Calculation of density of states near the Fermi level and maximum atomic spin moment for point defects in crystals that contain nickel

The density of states near the Fermi level and maximum atomic spin moment of 12 point defects in crystals that contain nickel were obtained from LDA calculations performed with SIESTA and are collected in the table. The calculations were based on structures relaxed in advance with PBEsol.

| crystal | crystal structure | defect | DOS within 0.4 eV of the Fermi level (states/eV per atom) | max. spin moment of an atom (μB) |
|---|---|---|---|---|
| Cr3NiSb4 | P-3m1 | 25% As | 0.73 | 2.7 |
| ZnNi | P4/mmm | 12.5% Fe | 0.53 | 2.0 |
| Co2NiS4 | spinel | Ni-on-S antisite, cell of 28 atoms | 0.70 | 0.1 |
| YNi5 | P6/mmm | Hf-doped, cell of 36 atoms | 1.22 | 0.1 |
| In2Ni6BiSb | Pmm2 | 8.33% Mn | 0.67 | 2.5 |
| CoNiPd | P3m1 | 11.1% Mn | 1.23 | 3.1 |
| Al4Co2NiIr | P4/mmm | Fe-doped, cell of 32 atoms | 0.46 | 0.0 |
| Mn2NiAuSb2 | R3m | Mn vacancy (4-fold site), cell of 23 atoms | 0.32 | 3.9 |
| Fe6Co2Ni3Pt | Amm2 | 8.33% Ru | 1.21 | 2.5 |
| Cr2NiO4 | spinel | Sb-doped, cell of 28 atoms | 0.48 | 2.7 |
| NiCu | WC type | 12.5% Co | 1.14 | 1.6 |
| MnNiP | P-62m | 11.1% Pt | 0.67 | 2.4 |

The extremes of the density of states near the Fermi level are given by CoNiPd with 11.1% Mn with 1.23 states/eV per atom at the upper end and by the Mn vacancy in Mn2NiAuSb2 with 0.32 states/eV per atom at the lower end. Within this table, the density of states near the Fermi level shows no recognisable trend with the maximum atomic spin moment.